We calculate density, net spin moment per atom and volume per atom for 6 crystals of three elements with r2SCAN, running the unnamed code, and list the results below. The mean atomic mass follows from the formula of each crystal and is no output of the calculations.

| crystal | structure | density (g/cm³) | mean atomic mass (u) | net moment per atom (μB) | volume per atom (Å³) |
|---|---|---|---|---|---|
| MnRh2Ge | Heusler | 10.1 | 83.3 | 1.253 | 13.749 |
| MnPd2Ge | Heusler | 9.5 | 85.1 | 1.083 | 14.798 |
| MnFe2Si | Heusler | 7.6 | 48.7 | 0.750 | 10.669 |
| Ca2Co2O5 | Pbam | 4.6 | 30.9 | 0.545 | 11.104 |
| CoPtBr6 | R-3 | 6.0 | 91.7 | 0.375 | 25.247 |
| CrAgO2 | C2/m | 6.7 | 48.0 | 0.000 | 11.892 |

For the volume per atom, CoPtBr6 leads the table with 25.247 Å³, and MnFe2Si comes last with 10.669 Å³. The mean atomic mass and the volume per atom tend to rise together here: a higher mean atomic mass usually comes with a larger volume per atom. Not every pair follows the pattern. For MnFe2Si and Ca2Co2O5, the mean atomic masses are 48.7 u and 30.9 u, so MnFe2Si has the higher mean atomic mass, yet the volumes per atom are 10.669 Å³ and 11.104 Å³, and the volume per atom of MnFe2Si is the smaller one.